# Results for crystals of space group P-6m2 that contain vanadium: formation energy, density of states near the Fermi level and lattice parameter a

For 6 crystals of space group P-6m2 that contain vanadium, the formation energy, density of states near the Fermi level and lattice parameter a were calculated with PW91. The calculations were performed with SIESTA, and the results are collected in the table.

| crystal | formation energy (eV/atom) | DOS within 0.2 eV of the Fermi level (states/eV per atom) | a (Å) |
|---|---|---|---|
| VCo2MoP4 | -0.628 | 0.476 | 3.301 |
| Hf2V | 0.214 | 1.051 | 4.755 |
| Sc2V | 0.216 | 1.071 | 4.802 |
| Zr2V | 0.250 | 1.343 | 4.814 |
| Ti2V | 0.086 | 1.454 | 4.513 |
| ScV2BrN2 | -1.190 | 0.756 | 3.117 |

The lattice parameter a ranges from 3.117 Å for ScV2BrN2 to 4.814 Å for Zr2V. When the crystals are ranked by formation energy, the order is identical to that obtained by ranking them by lattice parameter a, without exception. Along the series Ti2V 4.513 Å, Zr2V 4.814 Å, Hf2V 4.755 Å, in which one element is replaced by the one below it in the same group, the lattice parameter a does not change monotonically.